MACE calculations at the MACE-MPA-0+D3(BJ) level supplied the mean nearest-neighbour distance and surface energy of the 15 films with (100) faces collected here.

<table>
<tr><th>crystal</th><th>crystal structure</th><th>film</th><th>mean nearest-neighbour distance (Å)</th><th>surface energy (J/m²)</th></tr>
<tr><td>Sr4Bi2O(100)</td><td>I4/mmm</td><td>5.1 Å</td><td>2.798</td><td>0.73</td></tr>
<tr><td>In5SbAs2P2(100)</td><td>I-4m2</td><td>6.5 Å</td><td>2.595</td><td>0.67</td></tr>
<tr><td>Al2Ru(100)</td><td>I4/mmm</td><td>4.7 Å</td><td>2.574</td><td>2.91</td></tr>
<tr><td>In5AsP4(100)</td><td>I-4m2</td><td>8.5 Å</td><td>2.535</td><td>0.74</td></tr>
<tr><td>Be4CdSe5(100)</td><td>I-4m2</td><td>5.6 Å</td><td>2.236</td><td>0.64</td></tr>
<tr><td>YSc2In3N6(100)</td><td>C2/m</td><td>9.8 Å</td><td>2.182</td><td>2.39</td></tr>
<tr><td>Sr2ZrHfO6(100)</td><td>I4/m</td><td>11.6 Å</td><td>2.135</td><td>1.42</td></tr>
<tr><td>Mg2Zn3O5(100)</td><td>C2/m</td><td>6.8 Å</td><td>2.032</td><td>1.35</td></tr>
<tr><td>GeSnO4(100)</td><td>Cmmm</td><td>9.8 Å</td><td>1.917</td><td>1.37</td></tr>
<tr><td>HfGeO4(100)</td><td>Cmmm</td><td>12.9 Å</td><td>1.916</td><td>1.00</td></tr>
<tr><td>AlIn2Cu3O6(100)</td><td>C2/m</td><td>21.4 Å</td><td>1.898</td><td>1.92</td></tr>
<tr><td>LiTaO3(100)</td><td>Cmcm</td><td>6.6 Å</td><td>1.895</td><td>0.33</td></tr>
<tr><td>Al2O3(100)</td><td>C2/m</td><td>5.8 Å</td><td>1.796</td><td>0.91</td></tr>
<tr><td>MgSiO3(100)</td><td>C2/m</td><td>15.6 Å</td><td>1.779</td><td>1.24</td></tr>
<tr><td>ZnSiN2(100)</td><td>Pna2_1</td><td>7.9 Å</td><td>1.758</td><td>2.33</td></tr>
</table>

In this table, mean nearest-neighbour distance and surface energy show no clear relation.